**Computed values for crystals that contain cadmium: minimum direct gaps**

The table below lists the calculated minimum direct gaps of 6 crystals that contain cadmium, obtained with rSCAN in GPAW 26.7.0. Before these calculations, all structures were relaxed with PBEsol. Unlike the other columns, the mean atomic mass comes from the formula alone rather than from the calculations.

```json
[
  {"crystal": "Mg3CdF8", "structure": "Cmmm", "minimum direct gap (eV)": 6.088, "mean atomic mass (u)": 28.1},
  {"crystal": "CaCdAsBr", "structure": "P-6m2", "minimum direct gap (eV)": 0.226, "mean atomic mass (u)": 76.8},
  {"crystal": "CdCu2SiSe4", "structure": "I-4", "minimum direct gap (eV)": 0.847, "mean atomic mass (u)": 72.9},
  {"crystal": "MgCdSe2", "structure": "I-42d", "minimum direct gap (eV)": 2.116, "mean atomic mass (u)": 73.7},
  {"crystal": "CdSe", "structure": "zinc blende", "minimum direct gap (eV)": 1.027, "mean atomic mass (u)": 95.7},
  {"crystal": "Be3CdO4", "structure": "Pm", "minimum direct gap (eV)": 2.252, "mean atomic mass (u)": 25.4}
]
```

There is a general trend for the mean atomic mass to be lower where the minimum direct gap is larger. Not every crystal follows this pattern. Compare Mg3CdF8 and Be3CdO4, whose minimum direct gap values are 6.088 eV and 2.252 eV, respectively. Although the minimum direct gap of Mg3CdF8 is larger, its mean atomic mass (28.1 u) is higher than that of Be3CdO4 (25.4 u). Among these crystals, Mg3CdF8 has the largest minimum direct gap at 6.088 eV, while CaCdAsBr has the smallest at 0.226 eV.